This table holds the band gaps of 8 crystals of four elements. The numbers come from LDA calculations run in VASP 6.6.1. The crystal structures were relaxed beforehand with another method, HSE06+D3. The mean atomic mass does not come from the calculations. You can get it from the formula alone.

```
crystal	structure	band gap (eV)	mean atomic mass (u)
H2SeC4N	P2_1/c	2.7	18
H4CSN2	P2_1/c	4.2	10
H4SeCN2	P-42_1m	3.2	15
H2C4SN	P2_1/c	2.9	12
H2C4NO	P2_1/c	3.2	10
RuC3Br2O3	C2/m	2.1	38
HC4NCl	P-1	1.6	14
H4CSN2	Pmc2_1	3.2	10
```

Crystals with a higher mean atomic mass tend to have a smaller band gap. Take H2SeC4N and HC4NCl. The mean atomic mass of H2SeC4N is higher (18 u vs. 14 u), but its band gap is larger (2.7 eV vs. 1.6 eV). This goes against the trend. Compare H4SeCN2 with H2C4SN as well. The mean atomic mass is 15 u for H4SeCN2 and 12 u for H2C4SN. So H4SeCN2 has the higher mean atomic mass. But the band gap of H4SeCN2 (3.2 eV) is larger than that of H2C4SN (2.9 eV). This is a further exception. Group the crystals by whether they contain sulfur. The 3 that do have a mean band gap of 3.4 eV. Those that do not have a mean of 2.6 eV. Of all crystals in the table, H4CSN2 (P2_1/c) has the largest band gap (4.2 eV). HC4NCl has the smallest band gap (1.6 eV).